**Crystals that contain chlorine compared by band gaps**

We calculated the band gaps for 8 crystals that contain chlorine, using PBE0@PBE in GPAW, and collected the results in the table that follows. The crystal structures were relaxed beforehand with PBE, and these calculations start from those structures. The mean atomic mass isn't a result of the calculations. It follows directly from the formula.

```
crystal             mean atomic mass (u)  band gap (eV)
HgSbS2Cl (Pnma)                     84.4          2.550
Cs3Sb2Cl9 (P321)                    68.7          3.751
TlCl (rock salt)                   119.9          4.033
Na2BrCl (R-3m)                      40.3          6.090
Ba4HCl4F3 (I-42m)                   62.4          6.219
NaCl (zinc blende)                  29.2          6.913
CaClF (P4/nmm)                      31.5          8.202
LiCl (rock salt)                    21.2          8.361
```

LiCl comes out with the largest band gap in the table, 8.361 eV, while HgSbS2Cl has the smallest, 2.550 eV. On the whole, the higher the mean atomic mass, the smaller the band gap, as a rule rather than without fail. Compare TlCl with HgSbS2Cl. The mean atomic mass is higher for TlCl (119.9 u against 84.4 u), but the band gap of TlCl is larger (4.033 eV against 2.550 eV).